Minimum optical phonon frequency, maximum zone-centre phonon frequency without LO shift and volume per atom in crystals of space group I4/mmm

Calculations with PBE+D3 in CP2K provide the minimum optical phonon frequency, maximum zone-centre phonon frequency without LO shift and volume per atom of the 6 crystals of space group I4/mmm compiled below. The mean atomic mass is not a result of the calculations but follows directly from the chemical formula.

| crystal | min. optical phonon at Γ (cm⁻¹) | max. phonon at Γ, no LO shift (cm⁻¹) | mean atomic mass (u) | volume per atom (Å³) |
|---|---|---|---|---|
| BaCu2S2 | 79.5 | 290 | 65.7 | 19.04 |
| BaAl4 | 75.6 | 330 | 49.1 | 23.24 |
| Bi4Sb | 38.9 | 76 | 191.5 | 30.49 |
| SnBi4 | 27.0 | 74 | 190.9 | 31.08 |
| Bi4P | 26.6 | 94 | 173.4 | 28.09 |
| BaAu2Se2 | −63.9 | 147 | 137.8 | 24.02 |

The data show a tendency for the maximum zone-centre phonon frequency without LO shift to be lower in crystals whose volume per atom is larger. The tendency does not hold for BaAl4 relative to BaCu2S2: with 23.24 Å³ against 19.04 Å³, BaAl4 has the larger volume per atom, but its maximum zone-centre phonon frequency without LO shift of 330 cm⁻¹ is higher than that of BaCu2S2, 290 cm⁻¹.

A negative value in the phonon frequency table represents an imaginary frequency and shows that the structure, as given, is not stable.